**Calculated minimum direct gaps for crystals that contain hydrogen**

We calculated minimum direct gaps for 9 crystals that contain hydrogen with PBE+D3, using CP2K. The table gives the results. Structural relaxation preceded these calculations and was done with PBE+D3(BJ). The mean atomic mass is not a calculated result but follows from the formula.

```json
[
  {"crystal": "AuHO", "structure": "Aem2", "minimum direct gap (eV)": 0.38, "mean atomic mass (u)": 71.33},
  {"crystal": "Rb5PH2", "structure": "P4/mmm", "minimum direct gap (eV)": 0.39, "mean atomic mass (u)": 57.54},
  {"crystal": "CdHgH3F", "structure": "Amm2", "minimum direct gap (eV)": 2.06, "mean atomic mass (u)": 55.84},
  {"crystal": "ZnHgH3F", "structure": "Amm2", "minimum direct gap (eV)": 1.91, "mean atomic mass (u)": 48.00},
  {"crystal": "Ag2PH2Cl", "structure": "Pm", "minimum direct gap (eV)": 1.03, "mean atomic mass (u)": 47.36},
  {"crystal": "LiGeH3O3", "structure": "Pna2_1", "minimum direct gap (eV)": 3.94, "mean atomic mass (u)": 16.32},
  {"crystal": "LiSiH3O3", "structure": "Pna2_1", "minimum direct gap (eV)": 5.01, "mean atomic mass (u)": 10.76},
  {"crystal": "NaBH4O4", "structure": "P2_1/c", "minimum direct gap (eV)": 5.14, "mean atomic mass (u)": 10.18},
  {"crystal": "LiH3CO3", "structure": "Pna2_1", "minimum direct gap (eV)": 5.32, "mean atomic mass (u)": 8.75}
]
```

Crystals with a larger minimum direct gap mostly have a lower mean atomic mass. The trend does not hold for CdHgH3F and Ag2PH2Cl. With 2.06 eV against 1.03 eV, the minimum direct gap of CdHgH3F is larger, while its mean atomic mass, 55.84 u against 47.36 u, is higher. Averaged over the 3 crystals that contain lithium, the minimum direct gap is 4.76 eV. For the rest it is 1.82 eV. The largest minimum direct gap is found for LiH3CO3 and the smallest minimum direct gap for AuHO, at 5.32 eV and 0.38 eV.